The table below lists the maximum atomic spin moment, maximum gap near the Fermi level and defect formation energy of 6 point defects in crystals that contain lithium, calculated at the PBE level with ABINIT.

\begin{tabular}{lrrrrr}
\hline
crystal & crystal structure & defect & max. spin moment of an atom (μB) & max. gap near the Fermi level (eV) & defect formation energy (eV) \\
\hline
Li2TaNbO6 & R3 & Ta vacancy, cell of 39 atoms & 0.766 & 2.2 & 17.41 \\
LiNbO3 & R3c & Nb vacancy, cell of 39 atoms & 0.959 & 2.1 & 16.72 \\
LiTaO3 & R3c & Li vacancy, cell of 39 atoms & 0.125 & 3.5 & 4.94 \\
Li2CO3 & C2/c & Li vacancy, cell of 35 atoms & 0.145 & 5.1 & 4.70 \\
NaLiNb2O6 & R3 & Na vacancy, cell of 39 atoms & 0.064 & 3.1 & 4.38 \\
Li2ICl & R-3m & I vacancy, cell of 27 atoms & 0.008 & 2.0 & 3.20 \\
\hline
\end{tabular}

There is a general tendency for the defect formation energy to be higher where the maximum atomic spin moment is larger. This does not hold for every pair. The Nb vacancy in LiNbO3 has the larger maximum atomic spin moment (0.959 μB against 0.766 μB for the Ta vacancy in Li2TaNbO6), yet its defect formation energy is lower: 16.72 eV against 17.41 eV.

Only neutral defects are considered. Their energies assume exchange of atoms with the pure elements.